Crystals that contain tin compared by maximum zone-centre phonon frequency without LO shift and transverse speed of sound

This table gives calculated maximum zone-centre phonon frequency without LO shift and transverse speed of sound of 13 crystals that contain tin. The calculations were done with MACE-MPA-0 in MACE.

| crystal | structure | max. phonon at Γ, no LO shift (cm⁻¹) | transverse speed of sound (km/s) |
|---|---|---|---|
| Sr2ZrSnO6 | Fm-3m | 777 | 3.910 |
| SnO2 | rutile | 706 | 3.564 |
| Ba3Hf2SnO9 | P4/mmm | 706 | 3.445 |
| MgCdSn2O6 | R3 | 601 | 3.009 |
| Si6SnPb | R3m | 389 | 2.360 |
| MgCo6Sn6 | P6/mmm | 232 | 2.326 |
| GeSnO3 | Cm | 823 | 2.249 |
| CoNiSn2 | P-3m1 | 207 | 2.183 |
| Ge3SnTe4 | C2/m | 154 | 2.106 |
| Sn4Pb2Se3S3 | P2/m | 203 | 1.845 |
| Sn4PbSe5 | I4/mmm | 153 | 1.764 |
| NiCuAgSn | P2_1/m | 192 | 1.697 |
| AlAgSnTe4 | I-4 | 281 | 1.560 |

Crystals with higher transverse speeds of sound mostly have higher maximum zone-centre phonon frequencies without LO shift as well. Compare Ge3SnTe4 and AlAgSnTe4. With 2.106 km/s, the transverse speed of sound of Ge3SnTe4 is higher than the 1.560 km/s of AlAgSnTe4, yet its maximum zone-centre phonon frequency without LO shift, 154 cm⁻¹, is lower than 281 cm⁻¹. No crystal in the table exceeds the maximum zone-centre phonon frequency without LO shift of GeSnO3, 823 cm⁻¹, and none falls below that of Sn4PbSe5, 153 cm⁻¹.